So far, 11 crystals that contain sulfur have been calculated with SevenNet-0 in SevenNet 0.13.0, and their formation energy and mean nearest-neighbour distance are listed in the table.

| crystal | formation energy (eV/atom) | mean nearest-neighbour distance (Å) |
|---|---|---|
| Ni3Bi2S2 (C2/m) | -0.308 | 2.34 |
| ZnHgTeS (R3m) | -0.312 | 2.57 |
| Sn3TeSeS (P3m1) | -0.393 | 2.89 |
| Zn3Se2S (P3m1) | -0.743 | 2.42 |
| LiHS (Pcca) | -0.789 | 1.73 |
| Li2MgSnSe3S (Pc) | -0.980 | 2.49 |
| ThCuAgS3 (Cmcm) | -0.995 | 2.48 |
| SnSO3 (P2_1/m) | -1.244 | 1.70 |
| Sr2ZnCu2S2O2 (I4/mmm) | -1.459 | 2.33 |
| SrSnSO2 (P4/mmm) | -1.628 | 2.34 |
| Y4PS3 (Pm-3m) | -1.980 | 2.79 |

Among these crystals, Ni3Bi2S2 has the highest formation energy (-0.308 eV/atom) and Y4PS3 the lowest (-1.980 eV/atom). Here, mean nearest-neighbour distance seems unrelated to formation energy. Of the crystals listed, 3 contain oxygen. Their mean formation energy is -1.444 eV/atom, while the remaining ones average -0.812 eV/atom.